**Crystals that contain hafnium compared by minimum direct gap and effective electron mass**

We calculated the minimum direct gap and effective electron mass of 10 crystals that contain hafnium with LDA (VWN), running the calculations in FLEUR. The table gathers the results. The structures used here were relaxed beforehand with PBEsol, another method.

\begin{tabular}{lrr}
\hline
crystal & minimum direct gap (eV) & electron mass (mₑ) \\
\hline
ZrHf2SnO8 (C2/m) & 2.4 & 1.249 \\
ZrHf3O8 (Amm2) & 4.4 & 0.810 \\
HfNiGe (half-Heusler) & 1.2 & 0.611 \\
HfO2 (I4\_1/amd) & 4.5 & 0.575 \\
BaHfAl2O6 (P4/mmm) & 2.5 & 0.526 \\
HfSi5N8 (F-43m) & 3.3 & 0.496 \\
SrHfO3 (R3m) & 3.9 & 0.478 \\
BaSrHf2O6 (Fm-3m) & 3.6 & 0.456 \\
HfGeO4 (Cmmm) & 1.5 & 0.340 \\
HfSiC2 (P3m1) & 1.3 & 0.332 \\
\hline
\end{tabular}

Plotting minimum direct gap against effective electron mass for these crystals would give no clear trend. Scanning the minimum direct gap column, you will find the largest value for HfO2, at 4.5 eV, and the smallest for HfNiGe, at 1.2 eV.